Minimum direct gaps of crystals that contain platinum

Using VASP 6.6.1 with HSE06, we computed the minimum direct gaps of 13 crystals that contain platinum. The results are listed in the table. All crystals had first been relaxed with PBEsol, and these structures were then used for the calculations. The mean atomic mass followed from the formula and was therefore not one of the calculated results.

| crystal | minimum direct gap (eV) | mean atomic mass (u) |
|---|---|---|
| HfPtSi (half-Heusler) | 2.85 | 134 |
| Cs2PtC2 (P-3m1) | 1.94 | 97 |
| CaPt3O6 (Cmmm) | 1.14 | 72 |
| Sr2PtTeO6 (C2/m) | 4.09 | 59 |
| PdPtI4 (Pc) | 1.49 | 135 |
| PtS (P4_2/mmc) | 1.84 | 114 |
| TiPtSi (half-Heusler) | 2.71 | 90 |
| ScPtSb (half-Heusler) | 1.50 | 121 |
| TiPtGe (half-Heusler) | 2.61 | 105 |
| PtO2 (Pnnm) | 2.30 | 76 |
| Sr2NiPtO6 (P-3m1) | 2.46 | 53 |
| Cs2Pt (P6_3/mmc) | 2.64 | 154 |
| PtO (P4_2/mmc) | 1.00 | 106 |

Sorting the crystals by minimum direct gap did not bring them into any recognisable order of mean atomic mass. Sr2PtTeO6 had the largest minimum direct gap of all the crystals, 4.09 eV, whereas the minimum direct gap of PtO was the smallest, 1.00 eV.